Calculated volume per atom and density of crystals that contain silicon

The table lists the volume per atom and density of 9 crystals that contain silicon, calculated with PBE in VASP. The mean atomic mass follows directly from the formula of each crystal and is not a calculated result.

| crystal | volume per atom (Å³) | density (g/cm³) | mean atomic mass (u) |
|---|---|---|---|
| ZrSi2 (cubic Laves) | 15.54 | 5.2 | 49 |
| GaSi3 (Cu3Au type) | 15.70 | 4.1 | 38 |
| Lu2Si3P (P-3m1) | 19.58 | 6.6 | 78 |
| VPt3Si (Pm-3m) | 18.29 | 12.1 | 133 |
| TaSi5 (Cm) | 15.10 | 5.9 | 54 |
| Si6C (Fm-3m) | 14.13 | 3.0 | 26 |
| Nb2Si2O (I4/mmm) | 16.02 | 5.3 | 52 |
| AuSi2 (I4/mmm) | 17.35 | 8.1 | 84 |
| Li3Si2N (R-3m) | 12.84 | 2.0 | 15 |

Crystals with a larger volume per atom tend to have a higher density as well, though not without exceptions. An exception is seen for GaSi3 and TaSi5: GaSi3 has the larger volume per atom of the two (15.70 Å³ against 15.10 Å³), yet its density is lower (4.1 g/cm³ against 5.9 g/cm³). Density is obtained as the mean atomic mass divided by the volume per atom. With mass in u and volume in Å³, the result is multiplied by 1.6605 to give g/cm³.